Calculated degree of spin polarisation near the Fermi level and Fermi velocity for crystals of space group I4/mmm

The table below lists the degree of spin polarisation near the Fermi level and Fermi velocity of 16 crystals of space group I4/mmm, calculated with PBE in GPAW.

| crystal | degree of spin polarisation (%) | mean Fermi velocity (×10⁵ m/s) |
|---|---|---|
| MnGaNi2 | 5 | 4.61 |
| In2Co | 12 | 4.37 |
| Cu2Rh | 13 | 3.21 |
| VAl2 | 27 | 2.76 |
| MnNi2Pd | 34 | 2.04 |
| TiAu2 | 44 | 2.34 |
| FeRh2Sb | 49 | 3.24 |
| TiCo3 | 68 | 2.21 |
| Ni3Cu | 68 | 2.16 |
| AlCo2Ni | 69 | 2.28 |
| Co2PdPt | 71 | 3.01 |
| Ni | 72 | 3.26 |
| Co2NiCu | 73 | 2.64 |
| InCo2Ni | 73 | 2.24 |
| Co3Ag | 76 | 2.61 |
| Co | 78 | 3.47 |

The highest Fermi velocity in the set belongs to MnGaNi2 (4.61 ×10⁵ m/s), and the lowest belongs to MnNi2Pd (2.04 ×10⁵ m/s). Within this table there is no discernible connection between the degree of spin polarisation near the Fermi level and the Fermi velocity.